In this table you will find 11 sheets that contain indium. I computed their band gap, layer spacing, mean nearest-neighbour distance and energy above the bulk with r2SCAN+D3(BJ), running VASP 6.6.1.

| crystal | form | band gap (eV) | layer spacing (Å) | mean nearest-neighbour distance (Å) | energy above the bulk (J/m²) |
|---|---|---|---|---|---|
| InBr3 | 3 layers | 3.223 | 6.3485 | 2.692 | 0.18 |
| InTe | 3 layers | 1.095 | 8.9698 | 2.814 | 0.24 |
| In4TeSe2S | 2 layers | 1.398 | 8.5805 | 2.629 | 0.24 |
| GaIn5Te3Se3 | 2 layers | 1.389 | 8.6983 | 2.637 | 0.25 |
| In3Se2S | 2 layers | 1.584 | 8.3720 | 2.594 | 0.26 |
| Ga4In2Se3S3 | 2 layers | 1.930 | 8.1170 | 2.407 | 0.27 |
| GaInTeSe | 2 layers | 1.453 | 8.4866 | 2.634 | 0.27 |
| GaInSe2 | 4 layers | 0.922 | 8.2624 | 2.555 | 0.28 |
| In2S3 | 2 layers | 1.269 | 8.9905 | 2.572 | 0.30 |
| In2BiSbTe6 | 2 layers | 0.165 | 10.2557 | 2.968 | 0.33 |
| ScInSe3 | 2 layers | 0.000 | 9.8031 | 2.582 | 0.48 |

On the whole, crystals with a larger layer spacing have a smaller band gap, though the rule is not strict. Compare In4TeSe2S and GaInSe2. The layer spacing is 8.5805 Å for In4TeSe2S and 8.2624 Å for GaInSe2, the band gap 1.398 eV and 0.922 eV. Here the crystal with the larger layer spacing has the larger band gap, contrary to the trend. Of the crystals in the table, In2BiSbTe6 has the largest layer spacing (10.2557 Å) and InBr3 the smallest (6.3485 Å).